Listed below are 10 crystals of space group R3m with their minimum direct gap and mean nearest-neighbour distance. The values were calculated in GPAW 26.7.0 at the PBEsol level.

| crystal | minimum direct gap (eV) | mean nearest-neighbour distance (Å) |
|---|---|---|
| LiBiTe2 | 1.16 | 2.820 |
| NaAgBrCl | 2.20 | 2.791 |
| Zr2NiPtSn2 | 1.04 | 2.645 |
| CuAsSe2 | 0.68 | 2.399 |
| BeCd3SeS3 | 1.48 | 2.295 |
| CuSbSeO | 1.04 | 2.256 |
| BaSrZr2O6 | 3.26 | 2.208 |
| CsIO3 | 2.36 | 2.125 |
| ZrSiC2 | 0.97 | 1.972 |
| VTlC2 | 0.74 | 1.961 |

The mean nearest-neighbour distance ranged from 1.961 Å for VTlC2 to 2.820 Å for LiBiTe2. Sorting the crystals by minimum direct gap did not bring the mean nearest-neighbour distances into any clear order.